Formation energy and density of states near the Fermi level for crystals of three elements

The table lists formation energy and density of states near the Fermi level for 9 crystals of three elements, calculated with PBEsol in GPAW. Mean atomic mass: from the formula, not from the calculations.

| crystal | formation energy (eV/atom) | mean atomic mass (u) | DOS within 0.2 eV of the Fermi level (states/eV per atom) |
|---|---|---|---|
| Pt6Si2Ge (P31m) | -0.55 | 144 | 0.18 |
| ZrCo2Sn (Heusler) | -0.44 | 82 | 0.31 |
| Ta2WN3 (P-6m2) | -0.97 | 98 | 0.36 |
| HfWN2 (P4/mmm) | -0.91 | 98 | 0.50 |
| CsZrBr3 (P6_3/mmc) | -1.59 | 93 | 0.51 |
| Al2CdPt (P-3m1) | -0.40 | 90 | 0.52 |
| CrMoC (I-4m2) | -0.02 | 53 | 0.68 |
| Nb4Ge3C (P-43m) | 0.61 | 75 | 0.76 |
| CoPtB (Fmmm) | -0.03 | 88 | 0.97 |

Crystals with a higher density of states near the Fermi level mostly have a higher formation energy as well. CsZrBr3 and Pt6Si2Ge depart from this. The density of states near the Fermi level of CsZrBr3 is higher (0.51 states/eV per atom against 0.18 states/eV per atom), but its formation energy is lower (-1.59 eV/atom against -0.55 eV/atom).

Likewise, HfWN2 has a higher density of states near the Fermi level than ZrCo2Sn (0.50 states/eV per atom against 0.31 states/eV per atom) and still a lower formation energy (-0.91 eV/atom against -0.44 eV/atom). Of the crystals listed, CoPtB has the highest density of states near the Fermi level and Pt6Si2Ge the lowest. Similar density of states near the Fermi level, different formation energy: CsZrBr3 (0.51 states/eV per atom, -1.59 eV/atom) and Al2CdPt (0.52 states/eV per atom, -0.40 eV/atom).